### The formation energy and mean nearest-neighbour distance of crystals that contain tantalum from calculation

Below are the formation energy and mean nearest-neighbour distance of 16 crystals that contain tantalum, obtained from LDA calculations in SIESTA. The mean atomic mass is independent of the calculations, being determined by the formula.

| crystal | structure | formation energy (eV/atom) | mean nearest-neighbour distance (Å) | mean atomic mass (u) |
|---|---|---|---|---|
| TaTe4 | P4/mcc | −0.24 | 2.86 | 138 |
| TiTaAl2 | Cmmm | −0.33 | 2.77 | 71 |
| Ta5NbW6 | Cm | −0.08 | 2.72 | 175 |
| TaSiGe | P4mm | −0.36 | 2.69 | 94 |
| TaAl10Fe | P312 | −0.16 | 2.67 | 42 |
| Ta2MoSi6 | I4/mmm | −0.52 | 2.62 | 70 |
| TaNb3Se8 | P2/m | −0.70 | 2.55 | 91 |
| TaCo2Cu | P4/mmm | −0.23 | 2.49 | 91 |
| Ta3WS8 | Imm2 | −1.35 | 2.42 | 82 |
| Ca2TaBiO6 | I4/m | −2.88 | 2.09 | 57 |
| TaNbN2 | P-6 | −1.82 | 2.07 | 75 |
| KTaO3 | Pnma | −2.88 | 2.05 | 54 |
| HfTaO4 | P2_1/c | −3.47 | 2.01 | 71 |
| LiTaNbAgO6 | R3 | −2.66 | 1.97 | 48 |
| TaNbH2S6 | R3 | −0.74 | 1.96 | 47 |
| Ta2NbV3N6 | P31m | −1.34 | 1.89 | 58 |

The smallest mean nearest-neighbour distance, 1.89 Å, belongs to Ta2NbV3N6, and the largest, 2.86 Å, to TaTe4. Ordered by formation energy, the crystals fall roughly into the same order of mean nearest-neighbour distance. One departure from this trend concerns TaNbH2S6 and Ca2TaBiO6. Although the formation energy of TaNbH2S6 is higher (−0.74 eV/atom versus −2.88 eV/atom), its mean nearest-neighbour distance is smaller (1.96 Å versus 2.09 Å). Although the formation energy is almost equal for the two crystals (−1.35 eV/atom for Ta3WS8, −1.34 eV/atom for Ta2NbV3N6), they differ clearly in mean nearest-neighbour distance (2.42 Å against 1.89 Å).